**Calculated density, density of states near the Fermi level and mean nearest-neighbour distance for crystals that contain tellurium**

Using CP2K with PBE, the density, density of states near the Fermi level and mean nearest-neighbour distance were calculated for 10 crystals that contain tellurium, and the results are collected in the table below. The mean atomic mass is included for comparison. It is found from the formula rather than from the calculations.

| crystal | structure | density (g/cm³) | mean atomic mass (u) | DOS within 0.2 eV of the Fermi level (states/eV per atom) | mean nearest-neighbour distance (Å) |
|---|---|---|---|---|---|
| MnZnTeO | P3m1 | 5.2 | 65.98 | 0.08 | 2.1998 |
| Hf2TeN | Pmm2 | 11.5 | 124.65 | 0.47 | 2.5127 |
| CoTe | NiAs type | 8.6 | 93.27 | 0.93 | 2.6443 |
| CdCu2PbTe4 | I-42m | 6.1 | 119.64 | 0.29 | 2.6992 |
| IrTe2 | CdI2 type | 9.5 | 149.14 | 0.68 | 2.7010 |
| TiReSnTe6 | Cm | 6.8 | 124.27 | 0.53 | 2.7868 |
| TaAsTe4 | Cmmm | 6.7 | 127.71 | 0.43 | 2.7996 |
| Cd3Te2Se | C222 | 6.1 | 111.90 | 0.01 | 2.8210 |
| Hg3PbTe2Se2 | R3m | 9.0 | 152.76 | 0.38 | 3.0021 |
| BaSrZr2Te6 | P-6m2 | 5.6 | 117.30 | 0.40 | 3.1068 |

There is a general tendency for the density and the mean atomic mass to rise together, so a higher density usually comes with a higher mean atomic mass. CoTe departs from this tendency: its density is higher than that of CdCu2PbTe4 (8.6 g/cm³ against 6.1 g/cm³), yet its mean atomic mass is lower (93.27 u against 119.64 u). The heavier atoms of CdCu2PbTe4 would on their own raise the density, but they take up more room, at 32.563 Å³ per atom against 18.091 Å³ for CoTe. As density is the mean atomic mass divided by the volume per atom, this is why CdCu2PbTe4 ends up the less dense of the two. The highest density is found for Hf2TeN and the lowest for MnZnTeO, with values of 11.5 g/cm³ and 5.2 g/cm³.

The calculations describe the crystals as they would be, but they do not show whether all of them can be made. Some exist only on paper.